### Surface energy and mean nearest-neighbour distance in a set of films that contain nickel

The table lists 8 films that contain nickel. For each, it gives the surface energy and mean nearest-neighbour distance. All values were calculated with PBE in VASP.

```
crystal         crystal structure    film  surface energy (J/m²)  mean nearest-neighbour distance (Å)
ZrNi(010)                    Cmcm  15.0 Å                   1.57                               2.6444
NiAuSn2(11-20)              P-3m1   8.3 Å                   0.86                               2.6174
Zr2NiPt(010)               P2_1/m   4.2 Å                   1.71                               2.5107
MnNi(110)                  P4/mmm   8.3 Å                   1.70                               2.4754
NiCu2(110)                   C2/m   7.4 Å                   1.77                               2.4456
AlNi2Sb(110)                 Pmm2   9.6 Å                   0.58                               2.4373
Ni2Si(100)                   Pnma   5.0 Å                   1.77                               2.3093
Ni2SiGe(100)               Pmn2_1   3.4 Å                   1.46                               2.2262
```

The surface energy and the mean nearest-neighbour distance show no clear relation in this table.